Calculated density and mean nearest-neighbour distance of crystals that contain boron

For 17 crystals that contain boron we collect here the density and mean nearest-neighbour distance, obtained from calculations with PBE in VASP. Unlike the other columns, the mean atomic mass is not calculated but read off from the formula.

| crystal | density (g/cm³) | mean atomic mass (u) | mean nearest-neighbour distance (Å) |
|---|---|---|---|
| Sc2GaBBi4 (P3m1) | 6.516 | 126 | 2.6886 |
| In6BAs7 (R3m) | 5.287 | 87 | 2.5522 |
| ScBSe3 (I-4m2) | 4.684 | 59 | 2.3269 |
| TaNb2B2 (P4/mbm) | 10.120 | 78 | 2.2379 |
| Fe2NiPdB2 (Fmm2) | 8.412 | 50 | 2.1933 |
| Mg6AlB3S12 (Pm) | 2.322 | 27 | 2.0945 |
| NdCoB2 (Pmn2_1) | 7.348 | 56 | 2.0518 |
| AlB6P7 (R3m) | 2.862 | 22 | 1.9931 |
| NbWB4 (P-6m2) | 9.268 | 53 | 1.9515 |
| VWB4 (P-6m2) | 8.729 | 46 | 1.9065 |
| In2BN3 (P6_3mc) | 6.154 | 47 | 1.8714 |
| Pd2BC2 (I4/mmm) | 7.088 | 50 | 1.7412 |
| CsB2C6 (Amm2) | 2.650 | 25 | 1.6641 |
| AlB2PN2 (P3m1) | 3.075 | 18 | 1.6585 |
| BaB2C6 (Amm2) | 3.124 | 26 | 1.6332 |
| AlB4N5 (R3m) | 3.398 | 14 | 1.5758 |
| CuBF4 (Cmcm) | 2.999 | 25 | 1.5021 |

On the whole, the mean atomic mass is higher in crystals whose mean nearest-neighbour distance is larger, although not in every case. One exception is AlB6P7: its mean nearest-neighbour distance of 1.9931 Å is larger than that of Pd2BC2 (1.7412 Å), but its mean atomic mass, 22 u, is lower than the 50 u of Pd2BC2. The mean nearest-neighbour distance spans a range from 1.5021 Å for CuBF4 to 2.6886 Å for Sc2GaBBi4.